Using CP2K and the PBEsol method, we computed the band gaps for 10 crystals of space group P2/m that contain oxygen, and the table gathers them in one place. Only the mean atomic mass does not come from the calculations, since it is determined by the formula.

| crystal | mean atomic mass (u) | band gap (eV) |
|---|---|---|
| BaSrSb4O12 | 50.22 | 3.030 |
| ZrGe3O8 | 36.43 | 1.233 |
| TiGe3O8 | 32.81 | 1.093 |
| Ti3NbO8 | 30.37 | 0.000 |
| NbVMo2O8 | 38.65 | 0.000 |
| SiSn3O8 | 42.68 | 1.215 |
| Co2PdPbO4 | 61.94 | 0.000 |
| HfGe3O8 | 43.70 | 1.169 |
| ZrTi3O8 | 30.23 | 1.926 |
| Pb4TeSeSO | 135.43 | 0.000 |

There is no evident pattern connecting the mean atomic mass with the band gap among these crystals. Consider TiGe3O8 1.093 eV, ZrGe3O8 1.233 eV, HfGe3O8 1.169 eV. As one element moves down its group, the band gap goes up at some steps and down at others. With PBEsol, calculated band gaps usually come out smaller than those found in measurements.